Each row of the table is one of 11 films with (10-11) faces. The columns give the surface energy and mean nearest-neighbour distance. All entries were obtained with PET-OMAD-S in UPET.

| crystal | crystal structure | film | surface energy (J/m²) | mean nearest-neighbour distance (Å) |
|---|---|---|---|---|
| Ba2N(10-11) | R-3m | 10.1 Å | 0.155 | 2.612 |
| Pt3Te4(10-11) | R-3m | 3.4 Å | 0.614 | 2.581 |
| SrMg2As2(10-11) | P-3m1 | 6.8 Å | 0.507 | 2.718 |
| AlCoO3(10-11) | R-3 | 7.9 Å | 2.596 | 1.808 |
| Ag(10-11) | R-3m | 12.3 Å | 1.025 | 2.827 |
| As3P(10-11) | R-3m | 10.8 Å | 0.230 | 2.385 |
| SiC4(10-11) | R-3m | 9.5 Å | 2.352 | 1.577 |
| BaCd2Sb2(10-11) | P-3m1 | 3.7 Å | 0.372 | 2.913 |
| Fe(10-11) | hcp | 9.3 Å | 3.183 | 2.331 |
| In2O3(10-11) | R-3c | 9.2 Å | 1.562 | 2.068 |
| CdIr4(10-11) | R-3m | 4.7 Å | 2.280 | 2.557 |

Sorted by mean nearest-neighbour distance, the table starts with SiC4(10-11) at 1.577 Å. It ends with BaCd2Sb2(10-11) at 2.913 Å. Where the mean nearest-neighbour distance is larger, the surface energy is mostly lower. Ag(10-11) does not fit this pattern when set beside As3P(10-11). Its mean nearest-neighbour distance is larger, 2.827 Å against 2.385 Å. Its surface energy is higher, 1.025 J/m² against 0.230 J/m². The mean nearest-neighbour distance is almost equal for Pt3Te4(10-11) and CdIr4(10-11), at 2.581 Å and 2.557 Å. The surface energy is not. It is 0.614 J/m² for Pt3Te4(10-11) and 2.280 J/m² for CdIr4(10-11).